The table lists the change in volume per atom and distance to the site's neighbours of 8 gold-doped crystals that contain mercury. All values were calculated with PBEsol in Quantum ESPRESSO 7.5.

| crystal | crystal structure | defect | change in volume (%) | mean distance to neighbours (Å) |
|---|---|---|---|---|
| Na2HgSn | F-43m | Au-doped, cell of 32 atoms | −1.615 | 3.03 |
| LiHg | CsCl type | Au-doped, cell of 32 atoms | −1.274 | 2.74 |
| Cu2HgSiTe4 | I-42m | Au-doped, cell of 40 atoms | −0.989 | 2.71 |
| HgTe | zinc blende | Au-doped, cell of 32 atoms | −1.165 | 2.70 |
| Hg2TeSe | P3m1 | Au-doped, cell of 36 atoms | −1.224 | 2.61 |
| MgHgSe2 | P3m1 | Au-doped, cell of 36 atoms | −0.293 | 2.57 |
| Cd2HgS3 | I-4m2 | Au-doped, cell of 30 atoms | −1.102 | 2.45 |
| Cd3HgS4 | P-43m | Au-doped, cell of 32 atoms | −0.852 | 2.44 |

Of all entries, Au-doped MgHgSe2 has the largest change in volume per atom (−0.293 %) and Au-doped Na2HgSn the smallest change in volume per atom (−1.615 %). On the whole, the distance to the site's neighbours drops as the change in volume per atom rises, though not in every case. The tendency does not hold for Au-doped Cu2HgSiTe4 and Au-doped Hg2TeSe. With −0.989 %, Au-doped Cu2HgSiTe4 has a larger change in volume per atom than Au-doped Hg2TeSe (−1.224 %), while its distance to the site's neighbours, 2.71 Å, is larger than that of Au-doped Hg2TeSe (2.61 Å).